**Distance to the site's neighbours, substitution energy and change in volume per atom across point defects in crystals that contain sulfur**

This covers 10 point defects in crystals that contain sulfur. The distance to the site's neighbours, substitution energy and change in volume per atom in the table were all obtained from r2SCAN+D3(BJ) calculations in VASP.

```
crystal,crystal structure,defect,mean distance to neighbours (Å),substitution energy (eV),change in volume (%)
PdPtTeS,R3m,"Sb-doped, cell of 28 atoms",2.5486,-0.122,1.8
PtSnSe2S2,Pm,"Bi-doped, cell of 24 atoms",2.9119,1.469,1.4
TiSeS,P-3m1,"Br-doped, cell of 24 atoms",2.6617,-0.168,2.0
ZrHf2S6,P-3m1,"As-doped, cell of 36 atoms",2.6945,3.017,-0.3
NbReW2S8,Pmm2,"Ta-doped, cell of 24 atoms",2.4438,-0.806,1.4
BiSI,Pnma,"Pb-doped, cell of 24 atoms",2.8283,0.714,-0.3
HfTeS,P3m1,"As-doped, cell of 27 atoms",2.5979,1.998,0.0
WMoS4,P-6m2,"Sc-doped, cell of 24 atoms",2.4859,0.133,2.3
HfS2,CdI2 type,"Er-doped, cell of 27 atoms",2.6568,-0.010,0.1
HfS3,P2_1/m,"Bi-doped, cell of 32 atoms",2.9179,4.549,2.8
```

Going up in distance to the site's neighbours, the substitution energy mostly goes up as well: a larger distance to the site's neighbours tends to come with a higher substitution energy. Br-doped TiSeS and Sc-doped WMoS4 go against it. The distance to the site's neighbours of Br-doped TiSeS is larger than that of Sc-doped WMoS4 (2.6617 Å and 2.4859 Å), but the substitution energy of Br-doped TiSeS is lower: -0.168 eV compared with 0.133 eV. The 4 crystals that contain hafnium have a mean substitution energy of 2.389 eV. The rest come to 0.203 eV. Note on the defects: they are neutral, and the reference for added or removed atoms is the pure elements.